Calculations with PBE in GPAW 26.7.0 gave the substitution energy, distance to the site's neighbours and change in volume per atom of the 10 antimony-doped crystals that contain germanium listed here.

```
crystal	crystal structure	defect	substitution energy (eV)	mean distance to neighbours (Å)	change in volume (%)
GeSn	P3m1	Sb-doped, cell of 24 atoms	0.079	2.779	2.438
SiGe	Imm2	Sb-doped, cell of 32 atoms	0.763	2.632	1.659
Si2GeSn	P3m1	Sb-doped, cell of 32 atoms	0.456	2.695	0.244
Si5Ge7	P3m1	Sb-doped, cell of 36 atoms	0.770	2.652	2.054
Si5Ge3	P3m1	Sb-doped, −3% biaxial strain in the (0001) plane, cell of 32 atoms	1.201	2.576	0.962
GeSn2C	P3m1	Sb-doped, cell of 36 atoms	0.609	2.785	1.741
Si4Ge	R3m	Sb-doped, cell of 30 atoms	1.080	2.605	1.655
Si2GeC	Pmm2	Sb-doped, cell of 32 atoms	1.368	2.525	2.253
SiGe5N8	I-4	Sb-doped, cell of 28 atoms	3.376	2.051	3.748
SiGe2Sn3	P3m1	Sb-doped, cell of 24 atoms	0.092	2.837	3.348
```

The largest change in volume per atom was found for Sb-doped SiGe5N8, at 3.748 %. The smallest change in volume per atom belonged to Sb-doped Si2GeSn, at 0.244 %. Comparing change in volume per atom with substitution energy for these crystals gave no clear tendency in either direction.